In VASP 6.6.1, with r2SCAN, the formation energy and volume per atom were calculated for 9 crystals of space group R3m, and the table reports the results. The mean atomic mass is not a calculated result but follows from the formula. It remains open from calculations of this kind whether all these crystals can be made, since some exist only on paper.

| crystal | mean atomic mass (u) | formation energy (eV/atom) | volume per atom (Å³) |
|---|---|---|---|
| BaZrNi2Sb2 | 98.2 | −0.7528 | 23.689 |
| ZrHf2CN | 94.8 | −1.2418 | 14.715 |
| Si4Ge4PbC | 62.2 | 0.3692 | 21.000 |
| Ga3In2P5 | 59.4 | −0.4213 | 22.389 |
| CdSnO3 | 55.8 | −1.3943 | 13.449 |
| TiCrSiC | 35.0 | −0.3269 | 11.854 |
| Si8GeC | 30.9 | 0.1964 | 18.387 |
| MgZnO2 | 30.4 | −2.2802 | 11.828 |
| NbSi4C5 | 26.5 | −0.1634 | 11.136 |

The largest volume per atom in the table belongs to BaZrNi2Sb2 (23.689 Å³), the smallest to NbSi4C5 (11.136 Å³). Where the mean atomic mass is higher, the volume per atom is usually larger too. With a mean atomic mass of 94.8 u, ZrHf2CN exceeds Ga3In2P5 (59.4 u) in this respect, yet the volume per atom of ZrHf2CN, 14.715 Å³, is smaller than that of Ga3In2P5, 22.389 Å³. Also at odds with the tendency are CdSnO3 and Si8GeC. With 55.8 u against 30.9 u, CdSnO3 has the higher mean atomic mass, while its volume per atom is smaller (13.449 Å³ compared with 18.387 Å³ for Si8GeC). With a mean atomic mass of 30.9 u for Si8GeC and 30.4 u for MgZnO2, the two are almost alike in this respect, while their volumes per atom of 18.387 Å³ and 11.828 Å³ differ clearly.